# On the mean nearest-neighbour distance and density of crystals that contain oxygen

In this section we turn to 19 crystals that contain oxygen, whose mean nearest-neighbour distance and density were calculated with PET-MAD-S 1.6 using UPET 0.3.1 and are set out in the table below.

```
crystal,mean nearest-neighbour distance (Å),density (g/cm³)
HfO2 (P2_12_12),2.0613,10.7
InAuO2 (R-3m),2.0851,9.7
Zr3Hf2O10 (R-3m),2.1907,8.1
CdSnO3 (Pnma),2.1028,7.6
LaTiAlPbO6 (P4_2/mmc),2.0785,7.5
Sr3W2O9 (R-3c),2.0501,6.9
BaCuO2 (P4/mmm),2.1738,6.4
ScInAg2O4 (P-3m1),2.0979,6.4
VAg3O4 (I-42m),1.9466,6.0
Sr2NbAlO6 (Fm-3m),2.0877,5.5
LaV2BiO8 (I-4m2),1.8305,5.4
CrWO6 (P42_12),1.7381,5.1
Ti2O (CdI2 type),2.1416,5.1
ZrTi3O8 (C2/m),1.9634,4.6
Ti3GeO8 (P-4m2),1.9077,4.3
Ba2H3NO6 (P-62m),1.3644,4.1
LiNbO3 (P4mm),1.9177,3.9
GeSnO4 (C2),1.7818,3.8
CaCO3 (Pnma),1.4978,2.7
```

- The mean nearest-neighbour distance broadly follows the density, so that crystals whose density is higher tend to have a mean nearest-neighbour distance that is larger too.
- The tendency does not hold everywhere. Compared with BaCuO2, HfO2 has the higher density (10.7 g/cm³ against 6.4 g/cm³) but a mean nearest-neighbour distance that is smaller, 2.0613 Å against 2.1738 Å.
- The comparison of Sr3W2O9 with Ti2O also runs against the trend. With a density of 6.9 g/cm³, Sr3W2O9 exceeds the 5.1 g/cm³ of Ti2O and thus has the higher density, but its mean nearest-neighbour distance (2.0501 Å) is smaller than the value of 2.1416 Å obtained for Ti2O.
- Among these crystals the mean nearest-neighbour distance is largest for Zr3Hf2O10, at 2.1907 Å, and smallest for Ba2H3NO6, at 1.3644 Å.